# Mean nearest-neighbour distance and density of crystals that contain calcium

Calculations with PET-OMat-S in UPET give the mean nearest-neighbour distance and density of the 15 crystals that contain calcium shown in the table. The mean atomic mass is not a result of the calculations. It follows directly from the chemical formula.

| crystal | structure | mean atomic mass (u) | mean nearest-neighbour distance (Å) | density (g/cm³) |
|---|---|---|---|---|
| CaMgSi2O6 | C2/c | 21.65 | 1.7467 | 3.1 |
| CaCoSi2O6 | C2/c | 25.12 | 1.7476 | 3.6 |
| CaZnF4 | I4_1/a | 30.24 | 2.0248 | 3.8 |
| SrCaZrVO6 | F-43m | 36.59 | 2.1354 | 4.7 |
| Ca2AsCl | P3m1 | 47.63 | 2.8421 | 2.6 |
| Ca2SeS | R-3m | 47.80 | 2.9032 | 3.2 |
| Ca3Se2S | P-6m2 | 51.71 | 2.9415 | 3.3 |
| CaLiAlSb2 | Pmmm | 63.50 | 2.9043 | 3.1 |
| Ca3Ag3AsP2 | P-6 | 64.52 | 2.7926 | 5.2 |
| Ca2Sn | Pnma | 66.29 | 3.2193 | 3.5 |
| Ca2TeSe | P-6m2 | 71.68 | 3.0813 | 4.0 |
| CaTe | CsCl type | 83.84 | 3.4004 | 4.6 |
| CaPd2 | cubic Laves | 84.31 | 2.8939 | 7.2 |
| CaLuScTe2Se2 | P2/m | 96.16 | 2.8183 | 5.4 |
| BaCaCd4Sb4 | P2/m | 111.41 | 3.0109 | 5.8 |

The mean nearest-neighbour distance ranges from 1.7467 Å for CaMgSi2O6 to 3.4004 Å for CaTe. Crystals with a larger mean nearest-neighbour distance tend to have a higher mean atomic mass as well. The trend does not hold for every pair. Ca3Se2S has the larger mean nearest-neighbour distance (2.9415 Å against 2.8183 Å), yet its mean atomic mass is lower than that of CaLuScTe2Se2 (51.71 u against 96.16 u). The tendency fails for Ca2SeS and Ca3Ag3AsP2 too. Although the mean nearest-neighbour distance of Ca2SeS, 2.9032 Å, is larger than that of Ca3Ag3AsP2, 2.7926 Å, the mean atomic mass of Ca2SeS, 47.80 u, is lower than that of Ca3Ag3AsP2, 64.52 u. With mean nearest-neighbour distance values of 2.8421 Å and 2.8939 Å, Ca2AsCl and CaPd2 are almost equal in this respect. Their mean atomic masses, 47.63 u and 84.31 u, differ clearly.